This table collects the calculated change in volume per atom and distance to the site's neighbours of 9 lead-doped crystals. VASP 6.6.1 serves for all calculations, which use r2SCAN.

```
crystal     crystal structure                      defect  change in volume (%)  mean distance to neighbours (Å)
ZrHfN2                    P-1  Pb-doped, cell of 32 atoms                   2.7                            2.486
AlGa2In3P6                 Cm  Pb-doped, cell of 36 atoms                   2.6                            2.707
AlAgO2               P6_3/mmc  Pb-doped, cell of 32 atoms                   6.7                            2.152
In2O3                    R-3c  Pb-doped, cell of 30 atoms                   1.9                            2.314
AlGa2InO6                  R3  Pb-doped, cell of 40 atoms                   3.7                            2.266
YBiO4                I4_1/amd  Pb-doped, cell of 24 atoms                   0.2                            2.384
GaB5As6                  Pmm2  Pb-doped, cell of 24 atoms                   8.0                            2.614
Pt                        fcc  Pb-doped, cell of 27 atoms                   1.6                            2.824
AlGa2Sb3                   Pm  Pb-doped, cell of 24 atoms                   3.5                            2.912
```

The change in volume per atom and the distance to the site's neighbours show no clear relation in this table. The 4 crystals that contain oxygen have a mean distance to the site's neighbours of 2.279 Å, and the remaining ones a mean distance to the site's neighbours of 2.709 Å.